**Calculated elastic constant C12 and minimum optical phonon frequency of crystals that contain tin**

Using the unnamed code at the rVV10 level, we calculated the elastic constant C12 and minimum optical phonon frequency of 14 crystals that contain tin. The results are tabulated below.

| crystal | C12 (GPa) | min. optical phonon at Γ (cm⁻¹) |
|---|---|---|
| TiSnSeS3 (P3m1) | 31 | 25 |
| CdSnS2 (P4/mmm) | 55 | 49 |
| Sn3TeSe8 (R-3m) | 27 | 46 |
| SnO (P4/nmm) | 80 | 108 |
| TiSnSe2S2 (P3m1) | 31 | 25 |
| ZnSnO2 (P4mm) | 86 | 144 |
| Sc2SnTe4 (R-3m) | 21 | 39 |
| PtSnS4 (P-3m1) | 44 | 31 |
| SnSe2 (CdI2 type) | 28 | 118 |
| SnI2 (R-3m) | 12 | 19 |
| MgSn3O4 (P4mm) | 76 | 33 |
| SnSb2Te2Se2 (R3m) | 22 | 33 |
| BaSnO2 (P4mm) | 83 | 126 |
| Sn3I5Br (P3m1) | 13 | 16 |

The elastic constant C12 and the minimum optical phonon frequency broadly move together: crystals with a higher elastic constant C12 mostly show a higher minimum optical phonon frequency. MgSn3O4 and SnSe2 go against this tendency. MgSn3O4 has the higher elastic constant C12 (76 GPa against 28 GPa), yet its minimum optical phonon frequency is lower (33 cm⁻¹ against 118 cm⁻¹). For the 4 entries that contain oxygen, the mean elastic constant C12 comes to 81 GPa. For all other entries it is 28 GPa.